Using the unnamed code with PBEsol, the defect formation energy, maximum shift of a host atom and outward shift of the neighbours were calculated for each of 15 point defects in crystals that contain arsenic, and the table records the results.

```
crystal,crystal structure,defect,defect formation energy (eV),max. shift of a host atom (Å),mean outward shift of neighbours (Å)
Ga2InAsP2,Imm2,"Ga vacancy, cell of 29 atoms",3.82,0.48,-0.255
Al3Ga3SbAs5,P3m1,"As-on-Sb antisite, cell of 48 atoms",-0.58,0.16,-0.129
Y8SbAs3Te4,R-3m,"Te vacancy (site 1 of 2), cell of 31 atoms",3.46,0.13,-0.106
Al3SbAsP,Cm,"Al-on-Sb antisite, cell of 54 atoms",2.34,0.42,-0.085
Ta2As3P,Cm,"Ta vacancy (next to 5 As, 3 P and 1 Ta), cell of 35 atoms",4.46,0.13,-0.021
ScAs,rock salt,"Sc vacancy, cell of 31 atoms",2.59,0.03,-0.021
Al5GaAs3P3,P3m1,"Ga-on-Al antisite (site 3 of 5), cell of 48 atoms",0.28,0.01,-0.001
Al4In4Sb5As3,R3m,"In-on-Sb antisite (site 3 of 5), cell of 48 atoms",2.20,0.06,0.000
Ta5As4,I4/m,"As vacancy, cell of 26 atoms",3.50,0.07,0.005
In7Sb2As5,Immm,"Sb vacancy, cell of 27 atoms",0.30,0.16,0.022
Al5GaAs3N3,P3m1,"Al-on-As antisite (next to 1 Al and 3 Ga), cell of 48 atoms",1.30,0.22,0.029
Ca3Ag3SbAs2,P-62m,"Ag-on-As antisite, cell of 27 atoms",2.69,0.05,0.034
AlGaIn2SbAs3,Pm,"In-on-As antisite (next to 2 Al, 1 Ga and 1 In), cell of 32 atoms",2.27,0.20,0.101
Al2In3As5,R3m,"In-on-Al antisite (site 1 of 2), cell of 40 atoms",0.37,0.15,0.125
Ga2In2Sb3As,Cm,"In-on-Ga antisite (next to 1 As and 3 Sb), cell of 32 atoms",0.14,0.14,0.135
```

Of all entries, the Ga vacancy in Ga2InAsP2 had the largest maximum shift of a host atom (0.48 Å) and the Ga-on-Al antisite in Al5GaAs3P3 the smallest maximum shift of a host atom (0.01 Å). Knowing the maximum shift of a host atom of a crystal in this set did not tell us much about its outward shift of the neighbours. The defects were neutral, and their energies were for atoms exchanged with the pure elements.